### Results for films with (11-20) faces: density of states near the Fermi level, mean nearest-neighbour distance and surface energy

Using VASP at the LDA level, we obtain the density of states near the Fermi level, mean nearest-neighbour distance and surface energy of 8 films with (11-20) faces, listed in the table.

```
crystal	crystal structure	film	DOS within 0.2 eV of the Fermi level (states/eV per atom)	mean nearest-neighbour distance (Å)	surface energy (J/m²)
Ag2F(11-20)	CdI2 type	4.3 Å	0.2	2.356	1.1
NbW2CN2(11-20)	P-6m2	8.7 Å	0.4	2.107	3.4
ZnCu3(11-20)	R-3m	3.8 Å	0.3	2.413	1.9
MoN(11-20)	P6_3/mmc	5.6 Å	0.6	2.058	2.8
PtBi(11-20)	NiAs type	8.7 Å	0.5	2.729	0.9
AuPd(11-20)	R-3m	7.0 Å	0.8	2.703	1.8
NbAlN2(11-20)	R-3m	8.6 Å	0.2	1.989	3.1
Al4CuRu(11-20)	R-3m	6.1 Å	0.6	2.442	1.6
```

In most cases a larger mean nearest-neighbour distance comes with a lower surface energy. A comparison of AuPd(11-20) and Ag2F(11-20) runs against this tendency. AuPd(11-20) has the larger mean nearest-neighbour distance of the two (2.703 Å against 2.356 Å), while its surface energy (1.8 J/m²) is higher than that of Ag2F(11-20) (1.1 J/m²). The mean nearest-neighbour distance spans from 1.989 Å for NbAlN2(11-20) to 2.729 Å for PtBi(11-20).